Calculated minimum direct gaps for crystals that contain germanium

The table below lists the minimum direct gaps of 10 crystals that contain germanium, calculated with HSE06@PBE in GPAW 26.7.0. The structures used here had been relaxed beforehand with r2SCAN+rVV10. The mean atomic mass needed no calculation beyond the formula.

| crystal | minimum direct gap (eV) | mean atomic mass (u) |
|---|---|---|
| GeSnSb4Te8 (C2/m) | 0.5 | 121.4 |
| Ge2Sb4Te5Se3 (Cm) | 0.7 | 107.7 |
| Ge2TeSe (Pmn2_1) | 1.0 | 88.0 |
| Ge3SnTeSe3 (Pm) | 1.0 | 87.6 |
| Ge4TeSe3 (Pm) | 1.2 | 81.9 |
| Ge3PbS4 (Pm) | 1.8 | 69.2 |
| Ge3Sn5O8 (Imm2) | 1.1 | 58.7 |
| GeSnO2 (P4/nmm) | 2.6 | 55.8 |
| Sr2GeSnF8 (P4mm) | 4.6 | 43.2 |
| GeH2 (P2_12_12_1) | 1.9 | 24.9 |

The largest minimum direct gap in the table was found for Sr2GeSnF8, at 4.6 eV. The smallest minimum direct gap was that of GeSnSb4Te8, at 0.5 eV. Crystals with a larger minimum direct gap mostly had a lower mean atomic mass, though not in every case. The trend did not hold for Ge4TeSe3 and Ge3Sn5O8: Ge4TeSe3 had the larger minimum direct gap (1.2 eV, against 1.1 eV for Ge3Sn5O8), but its mean atomic mass, 81.9 u, was higher than that of Ge3Sn5O8, 58.7 u. For the 5 crystals that contain tellurium, the mean minimum direct gap came to 0.9 eV, compared with 2.4 eV for the others.